Calculated density of states near the Fermi level, degree of spin polarisation near the Fermi level, Fermi velocity and maximum atomic spin moment for crystals that contain arsenic

In this exercise we look at 10 crystals that contain arsenic. For each one, the density of states near the Fermi level, degree of spin polarisation near the Fermi level, Fermi velocity and maximum atomic spin moment were calculated with PBE, using FLEUR. A relaxation with PBEsol provided the crystal structures for these calculations.

```json
[
  {"crystal": "MnPtAs (half-Heusler)", "DOS within 0.2 eV of the Fermi level (states/eV per atom)": 0.265, "degree of spin polarisation (%)": 89.24, "mean Fermi velocity (×10⁵ m/s)": 6.40, "max. spin moment of an atom (μB)": 3.71},
  {"crystal": "MnAs (zinc blende)", "DOS within 0.2 eV of the Fermi level (states/eV per atom)": 0.791, "degree of spin polarisation (%)": 2.86, "mean Fermi velocity (×10⁵ m/s)": 5.00, "max. spin moment of an atom (μB)": 3.21},
  {"crystal": "ZnCo2As (Heusler)", "DOS within 0.2 eV of the Fermi level (states/eV per atom)": 0.445, "degree of spin polarisation (%)": 26.21, "mean Fermi velocity (×10⁵ m/s)": 4.36, "max. spin moment of an atom (μB)": 0.70},
  {"crystal": "FeAs (NiAs type)", "DOS within 0.2 eV of the Fermi level (states/eV per atom)": 0.853, "degree of spin polarisation (%)": 31.84, "mean Fermi velocity (×10⁵ m/s)": 3.47, "max. spin moment of an atom (μB)": 0.94},
  {"crystal": "FeAs (rock salt)", "DOS within 0.2 eV of the Fermi level (states/eV per atom)": 1.513, "degree of spin polarisation (%)": 63.34, "mean Fermi velocity (×10⁵ m/s)": 2.92, "max. spin moment of an atom (μB)": 2.12},
  {"crystal": "VCrAs2 (P-3m1)", "DOS within 0.2 eV of the Fermi level (states/eV per atom)": 0.666, "degree of spin polarisation (%)": 3.19, "mean Fermi velocity (×10⁵ m/s)": 2.57, "max. spin moment of an atom (μB)": 2.36},
  {"crystal": "Fe2AsBr (P-6m2)", "DOS within 0.2 eV of the Fermi level (states/eV per atom)": 0.893, "degree of spin polarisation (%)": 50.03, "mean Fermi velocity (×10⁵ m/s)": 2.14, "max. spin moment of an atom (μB)": 1.82},
  {"crystal": "Fe2AsI (P-6m2)", "DOS within 0.2 eV of the Fermi level (states/eV per atom)": 0.999, "degree of spin polarisation (%)": 54.20, "mean Fermi velocity (×10⁵ m/s)": 2.10, "max. spin moment of an atom (μB)": 1.89},
  {"crystal": "HoAs (rock salt)", "DOS within 0.2 eV of the Fermi level (states/eV per atom)": 8.467, "degree of spin polarisation (%)": 97.45, "mean Fermi velocity (×10⁵ m/s)": 0.31, "max. spin moment of an atom (μB)": 3.74},
  {"crystal": "DyAs (rock salt)", "DOS within 0.2 eV of the Fermi level (states/eV per atom)": 7.500, "degree of spin polarisation (%)": 98.05, "mean Fermi velocity (×10⁵ m/s)": 0.25, "max. spin moment of an atom (μB)": 4.84}
]
```

Reading down the Fermi velocity column, MnPtAs has the highest value at 6.40 ×10⁵ m/s, and DyAs has the lowest at 0.25 ×10⁵ m/s. As a rule, a higher Fermi velocity tends to come with a lower density of states near the Fermi level in this table, though not in every case. A departure from this is found for FeAs (NiAs type) and VCrAs2. Although the Fermi velocity of FeAs (NiAs type) is higher (3.47 ×10⁵ m/s versus 2.57 ×10⁵ m/s), its density of states near the Fermi level is higher (0.853 states/eV per atom versus 0.666 states/eV per atom). Here is one more exception to the tendency. Compare FeAs (rock salt) (Fermi velocity: 2.92 ×10⁵ m/s, density of states near the Fermi level: 1.513 states/eV per atom) with Fe2AsBr (Fermi velocity: 2.14 ×10⁵ m/s, density of states near the Fermi level: 0.893 states/eV per atom). Of the two, FeAs (rock salt) has the higher Fermi velocity, but its density of states near the Fermi level is higher.